The following values of the distance to the site's neighbours and change in volume per atom refer to 8 tantalum-doped crystals and were obtained from MACE-MPA-0 calculations performed with MACE 0.3.16.

```
crystal     crystal structure                      defect  mean distance to neighbours (Å)  change in volume (%)
OsSb2                    Pnnm  Ta-doped, cell of 24 atoms                            2.760                  1.51
YB6                     Pm-3m  Ta-doped, cell of 28 atoms                            3.055                  0.96
HfTi3Si3Ge                 Pm  Ta-doped, cell of 32 atoms                            2.709                  0.17
TiNb4N5                I4/mmm  Ta-doped, cell of 50 atoms                            2.188                  0.14
Ti                        fcc  Ta-doped, cell of 27 atoms                            2.913                  0.09
SrZrTeO6                 P312  Ta-doped, cell of 54 atoms                            2.015                 -0.44
ZrHf3O8                  Pmm2  Ta-doped, cell of 24 atoms                            1.939                 -0.53
Hf2Si3C5                  R3m  Ta-doped, cell of 30 atoms                            2.038                 -1.25
```

- At the upper end of the distance to the site's neighbours values stands Ta-doped YB6, with 3.055 Å. At the lower end stands Ta-doped ZrHf3O8, with 1.939 Å.
- Taken as a whole, the data suggest that a larger distance to the site's neighbours is usually accompanied by a larger change in volume per atom.
- Ta-doped Ti and Ta-doped HfTi3Si3Ge illustrate that the relation is not strict: Ta-doped Ti has the larger distance to the site's neighbours of the two (2.913 Å against 2.709 Å), yet the smaller change in volume per atom (0.09 % against 0.17 %).